## Calculated minimum direct gap and effective hole mass of crystals that contain tin

For 7 crystals that contain tin, the minimum direct gap and effective hole mass listed here were obtained from calculations with PBE, carried out in PySCF. These calculations start from structures that had been relaxed with PBEsol. The values of mean atomic mass are taken from the formula of each crystal and were not calculated. Some of these crystals exist only on paper, and calculations of this type do not indicate whether all of them can be produced.

| crystal | mean atomic mass (u) | minimum direct gap (eV) | hole mass (mₑ) |
|---|---|---|---|
| Ca2TiSnO6 (Pmm2) | 34 | 3.285 | 1.5 |
| SnC (zinc blende) | 65 | 1.777 | 0.3 |
| Cs2SnPbCl6 (P4/mmm) | 80 | 1.109 | 0.1 |
| Si2SnC3 (Cmc2_1) | 35 | 2.631 | 0.7 |
| ZrSnO3 (P4mm) | 52 | 2.083 | 0.5 |
| Cs2BaSnI6 (P4/m) | 128 | 1.466 | 0.3 |
| SiGeSn2O8 (Cmmm) | 39 | 1.283 | 1.5 |

As a rule, the mean atomic mass and the effective hole mass move in opposite directions in this table, although individual crystals may depart from this. The tendency does not hold for Cs2BaSnI6 and Cs2SnPbCl6. With a mean atomic mass of 128 u, Cs2BaSnI6 lies above Cs2SnPbCl6 at 80 u, yet the effective hole mass of Cs2BaSnI6 is larger, with 0.3 mₑ against 0.1 mₑ. The mean effective hole mass is 1.2 mₑ for the 3 crystals that contain oxygen, as against 0.3 mₑ for the rest of the table.